Lattice parameter c, density, isotopically pure lattice thermal conductivity at 300 K and volume per atom across crystals of space group P-3m1

What follows are the calculated lattice parameter c, density, isotopically pure lattice thermal conductivity at 300 K and volume per atom of 10 crystals of space group P-3m1. The method was PET-OMat-S+D3(BJ), and the program was UPET.

```
crystal   c (Å)  density (g/cm³)  lattice thermal conductivity at 300 K, single isotopes (W/(m K))  volume per atom (Å³)
CaMg2N2    6.02              3.0                                                              16.8                 12.92
BaMg2P2    7.52              3.4                                                               6.5                 24.45
CaMg2As2   7.00              3.5                                                               7.0                 22.63
SrMg2Sb2   7.71              4.3                                                               6.9                 29.38
Y2SO2      6.56              5.0                                                              15.3                 16.19
Sc2GaN3    7.52              5.2                                                              11.1                 10.67
Al2GaN3    7.11              5.3                                                              19.6                  8.64
BaCd2P2    7.51              5.6                                                               5.3                 25.12
CaMg2Bi2   7.57              5.7                                                               3.9                 29.30
La2SO2     6.90              5.9                                                              10.9                 19.41
```

The isotopically pure lattice thermal conductivity at 300 K and the volume per atom mostly pull in opposite directions. A higher isotopically pure lattice thermal conductivity at 300 K usually comes with a smaller volume per atom. Compare SrMg2Sb2 with BaCd2P2. The isotopically pure lattice thermal conductivity at 300 K is 6.9 W/(m K) for SrMg2Sb2 and 5.3 W/(m K) for BaCd2P2. The volume per atom is 29.38 Å³ for SrMg2Sb2 and 25.12 Å³ for BaCd2P2. So SrMg2Sb2 has the higher isotopically pure lattice thermal conductivity at 300 K but the larger volume per atom. The isotopically pure lattice thermal conductivity at 300 K barely separates Sc2GaN3 (11.1 W/(m K)) from La2SO2 (10.9 W/(m K)). The volume per atom does, at 10.67 Å³ and 19.41 Å³.